Elemental crystals: elastic constant C33, mean nearest-neighbour distance and elastic constant C44

The table below lists the elastic constant C33, mean nearest-neighbour distance and elastic constant C44 of 9 elemental crystals, all of which I calculated with CHGNet 0.3.0 in the chgnet package.

| crystal | structure | C33 (GPa) | mean nearest-neighbour distance (Å) | C44 (GPa) |
|---|---|---|---|---|
| Ge | I4/mmm | 103.11 | 2.4740 | 0.9 |
| La | P6_3/mmc | 30.09 | 3.7646 | 2.4 |
| La | hcp | 30.00 | 3.7645 | 2.5 |
| Zr | P6/mmm | 121.48 | 2.9911 | 3.7 |
| Ti | hcp | 87.84 | 2.8905 | 8.2 |
| Al | hcp | 63.68 | 2.8270 | 9.0 |
| Co | hcp | 173.07 | 2.4811 | 17.3 |
| Ru | hcp | 404.80 | 2.6698 | 26.3 |
| Si | I4/mmm | 125.47 | 2.3697 | 28.6 |

Where one crystal has a higher elastic constant C33 than another, its elastic constant C44 is usually higher too. Ge has a higher elastic constant C33 than La (hcp) (103.11 GPa against 30.00 GPa), yet its elastic constant C44 is lower: 0.9 GPa against 2.5 GPa. Likewise, Zr runs against the tendency when set beside Al: its elastic constant C33 is higher (121.48 GPa against 63.68 GPa), while its elastic constant C44 is lower (3.7 GPa against 9.0 GPa). I find the highest elastic constant C44 for Si and the lowest for Ge, at 28.6 GPa and 0.9 GPa respectively.